This table covers 16 crystals that contain tin. It gives their maximum zone-centre phonon frequency without LO shift, transverse speed of sound, shear modulus and elastic constant C44, calculated with PBEsol. The program was Quantum ESPRESSO.

| crystal | structure | max. phonon at Γ, no LO shift (cm⁻¹) | transverse speed of sound (km/s) | shear modulus (GPa) | C44 (GPa) |
|---|---|---|---|---|---|
| Si4SnC5 | I-4 | 818.04 | 6.1 | 160.1 | 207.9 |
| SiSn3C4 | P-43m | 694.18 | 4.0 | 102.4 | 135.3 |
| SnC | zinc blende | 556.52 | 3.6 | 88.2 | 119.1 |
| SnO2 | Pa-3 | 632.23 | 3.8 | 106.0 | 110.7 |
| SiGeSn2O8 | I-4m2 | 951.00 | 3.7 | 80.7 | 72.1 |
| ZrPdSn | half-Heusler | 200.29 | 2.7 | 61.9 | 68.8 |
| Si5Sn | P3m1 | 482.51 | 3.8 | 45.9 | 43.8 |
| CuAgSn2 | P-3m1 | 206.55 | 1.9 | 30.3 | 41.2 |
| SiGeSn2 | P-4m2 | 327.75 | 2.6 | 32.9 | 41.0 |
| LiAlSn | half-Heusler | 281.91 | 2.9 | 33.0 | 39.7 |
| SnSb2O6 | P-31m | 618.43 | 2.7 | 43.2 | 35.8 |
| AgAuSn | I4/mmm | 151.43 | 1.5 | 25.3 | 27.9 |
| AuPdSn | I4/mmm | 170.54 | 1.5 | 28.2 | 16.5 |
| NaSnAs | P6_3mc | 221.41 | 2.0 | 17.7 | 13.2 |
| HfSnS4 | I-4 | 375.60 | 1.2 | 6.5 | 10.6 |
| SnO2 | I-42d | 792.16 | 1.2 | 5.4 | 4.4 |

In most cases a higher transverse speed of sound goes with a higher shear modulus. This is a tendency, not a law. Compare Si5Sn and SnC. The transverse speed of sound of Si5Sn is higher: 3.8 km/s against 3.6 km/s. But its shear modulus is lower: 45.9 GPa against 88.2 GPa. Of the crystals listed, 3 contain carbon. Mean transverse speed of sound: 4.6 km/s. Mean for the remainder: 2.4 km/s.